# Results for crystals that contain selenium: band gaps

In this table you will find 10 crystals that contain selenium. I computed their band gaps with HSEsol, running VASP 6.6.1. Before these calculations, the structures had been relaxed with another method, namely r2SCAN. Unlike the other values, the mean atomic mass follows from the chemical formula and not from the calculations.

| crystal | structure | band gap (eV) | mean atomic mass (u) |
|---|---|---|---|
| Ge2Bi2Te4Se | Cm | 0.2 | 128 |
| Cd3Te2Se | Imm2 | 1.2 | 112 |
| Cd2Sn2TeSe2S | Pmm2 | 0.0 | 97 |
| InAgSe2 | I-42d | 0.8 | 95 |
| Cd4PbSe2S3 | I4mm | 0.0 | 91 |
| FeTeSe | Pmn2_1 | 1.3 | 87 |
| Ba3SeO2 | P-3m1 | 2.3 | 87 |
| AlAgSe2 | Amm2 | 0.0 | 73 |
| Mg3ZnSe4 | Cmmm | 1.2 | 57 |
| Mg3SeO2 | P-3m1 | 0.0 | 31 |

If there is a connection between band gap and mean atomic mass in these crystals, the table does not show it clearly.